Here are the calculated shear modulus, maximum zone-centre phonon frequency without LO shift and Poisson's ratio of 11 crystals of space group P-6m2. Method: MACE-MPA-0, run in MACE 0.3.16. The column with mean atomic mass needs no calculation. The formula fixes it.

<table>
<tr><th>crystal</th><th>shear modulus (GPa)</th><th>mean atomic mass (u)</th><th>max. phonon at Γ, no LO shift (cm⁻¹)</th><th>Poisson's ratio</th></tr>
<tr><td>Co2NiPd</td><td>94</td><td>70.74</td><td>251</td><td>0.30</td></tr>
<tr><td>Co4WMo3</td><td>51</td><td>88.43</td><td>209</td><td>0.40</td></tr>
<tr><td>Y2Se2S</td><td>15</td><td>73.56</td><td>365</td><td>0.35</td></tr>
<tr><td>Nb2P3</td><td>79</td><td>55.75</td><td>478</td><td>0.29</td></tr>
<tr><td>Nb4WC2N3</td><td>157</td><td>62.15</td><td>603</td><td>0.32</td></tr>
<tr><td>Al2InCuO4</td><td>76</td><td>37.04</td><td>723</td><td>0.28</td></tr>
<tr><td>MgIn2SnO6</td><td>30</td><td>46.86</td><td>618</td><td>0.40</td></tr>
<tr><td>Mn6PtIr</td><td>96</td><td>89.62</td><td>206</td><td>0.14</td></tr>
<tr><td>Sc2CdSnO6</td><td>20</td><td>41.70</td><td>606</td><td>0.42</td></tr>
<tr><td>TiMo3N4</td><td>178</td><td>48.97</td><td>591</td><td>0.29</td></tr>
<tr><td>GaCuO2</td><td>14</td><td>41.32</td><td>413</td><td>0.45</td></tr>
</table>

The highest shear modulus is found for TiMo3N4 (178 GPa), the lowest shear modulus for GaCuO2 (14 GPa). Where the shear modulus is higher, the Poisson's ratio is usually lower. Not all crystals follow this. Nb4WC2N3 has a higher shear modulus than Al2InCuO4, 157 GPa against 76 GPa. Its Poisson's ratio, 0.32, is still higher than the 0.28 of Al2InCuO4. TiMo3N4 and Mn6PtIr break the trend too. The shear modulus is 178 GPa for TiMo3N4 and 96 GPa for Mn6PtIr, so it is higher for TiMo3N4. The Poisson's ratio is 0.29 for TiMo3N4 and 0.14 for Mn6PtIr, so TiMo3N4's Poisson's ratio is higher. For the 4 crystals that contain oxygen, the shear modulus averages 35 GPa. The remaining crystals average 96 GPa. Some of these crystals exist only on paper. The calculations do not show whether they can all be made.